The table lists the lattice parameter a and effective electron mass of 10 crystals of space group I-42m that contain oxygen. All values were calculated with PBE in Quantum ESPRESSO.

| crystal | a (Å) | electron mass (mₑ) |
|---|---|---|
| LaYAl2O6 | 5.32 | 0.664 |
| BaCaHf2O6 | 5.79 | 0.951 |
| Cs3NbO8 | 7.51 | 1.955 |
| ScTi2AuO6 | 5.32 | 0.517 |
| LaAl2BiO6 | 5.38 | 0.314 |
| NaLaSn2O6 | 5.67 | 0.302 |
| LuYAl2O6 | 5.22 | 0.733 |
| Rb3NbO8 | 7.18 | 2.247 |
| K3NbO8 | 6.89 | 2.471 |
| SrCaHf2O6 | 5.72 | 0.850 |

No crystal in the table has an effective electron mass above that of K3NbO8, which is 2.471 mₑ. None has an effective electron mass below that of NaLaSn2O6, which is 0.302 mₑ. Where the effective electron mass is larger, the lattice parameter a is usually larger too. LuYAl2O6 and NaLaSn2O6 go against this tendency. The effective electron mass of LuYAl2O6 is larger, at 0.733 mₑ against 0.302 mₑ. Yet its lattice parameter a is smaller, at 5.22 Å against 5.67 Å. Likewise, K3NbO8 has a larger effective electron mass than Cs3NbO8, with 2.471 mₑ against 1.955 mₑ. Despite this, the lattice parameter a of K3NbO8 is smaller than that of Cs3NbO8, with 6.89 Å against 7.51 Å. 3 crystals in the table contain niobium. Their mean effective electron mass is 2.224 mₑ. The mean for the other crystals is 0.619 mₑ. Going down the group in K3NbO8 2.471 mₑ, Rb3NbO8 2.247 mₑ, Cs3NbO8 1.955 mₑ, the effective electron mass decreases step by step.